**Distance to the site's neighbours, maximum gap near the Fermi level and substitution energy of point defects in crystals that contain magnesium**

This table gathers calculated values of the distance to the site's neighbours, maximum gap near the Fermi level and substitution energy for 11 point defects in crystals that contain magnesium. All of them come from HSE06 calculations run in the unnamed code.

```
crystal      crystal structure                      defect  mean distance to neighbours (Å)  max. gap near the Fermi level (eV)  substitution energy (eV)
Mg3Pb4Se4S3                R3m  As-doped, cell of 42 atoms                            2.851                                 0.5                       1.9
MgCd2Hg2Te5              I-4m2  Sb-doped, cell of 30 atoms                            2.745                                 0.8                       1.4
MgZn6Te2Se5                R3m  Fe-doped, cell of 42 atoms                            2.629                                 1.1                       0.5
MgSiN2                  Pna2_1  Sb-doped, cell of 32 atoms                            2.397                                 1.2                       6.9
Mg2Zn2HgSe5              I-4m2   P-doped, cell of 50 atoms                            2.513                                 1.7                       3.5
MgHgS2                      Cm  Zn-doped, cell of 32 atoms                            2.370                                 2.0                       1.3
MgSe               zinc blende  Ge-doped, cell of 54 atoms                            2.707                                 2.1                       3.3
MgTi2O5                   Cmcm   P-doped, cell of 48 atoms                            2.431                                 2.1                       8.0
MgAl2O4                   Cmcm  Co-doped, cell of 70 atoms                            1.985                                 3.2                       4.8
MgGa2SiN4                I-42m  In-doped, cell of 40 atoms                            2.110                                 4.0                       1.5
BaMgF4                  Cmc2_1  Zn-doped, cell of 24 atoms                            2.049                                 8.4                       3.5
```

Across the table, crystals with a larger distance to the site's neighbours mostly have a smaller maximum gap near the Fermi level, although the link is not strict. One exception is Ge-doped MgSe compared with Sb-doped MgSiN2. Although the distance to the site's neighbours of Ge-doped MgSe is larger, at 2.707 Å against 2.397 Å, its maximum gap near the Fermi level of 2.1 eV is larger than the 1.2 eV of Sb-doped MgSiN2. The largest maximum gap near the Fermi level in this set belongs to Zn-doped BaMgF4 (8.4 eV), and the smallest maximum gap near the Fermi level belongs to As-doped Mg3Pb4Se4S3 (0.5 eV).